For 7 crystals of space group I4/mmm, the electronic permittivity and lattice thermal conductivity at 300 K given below were obtained from PBEsol calculations performed in VASP 6.6.1.

| crystal | electronic relative permittivity | lattice thermal conductivity at 300 K (W/(m K)) |
|---|---|---|
| Li2GeN2 | 4.349 | 10 |
| La2TeO2 | 7.068 | 8 |
| Li6SeS2 | 4.133 | 8 |
| Sr2TiO4 | 5.052 | 5 |
| Na6SeS2 | 3.696 | 3 |
| K2HgO2 | 3.163 | 3 |
| K6SeS2 | 3.233 | 2 |

Crystals with a higher lattice thermal conductivity at 300 K tend to have a higher electronic permittivity. Li2GeN2 and La2TeO2 run counter to this trend. The lattice thermal conductivity at 300 K is 10 W/(m K) for Li2GeN2 and 8 W/(m K) for La2TeO2, whereas the electronic permittivity is 4.349 and 7.068, so that the electronic permittivity of Li2GeN2 is lower despite its higher lattice thermal conductivity at 300 K.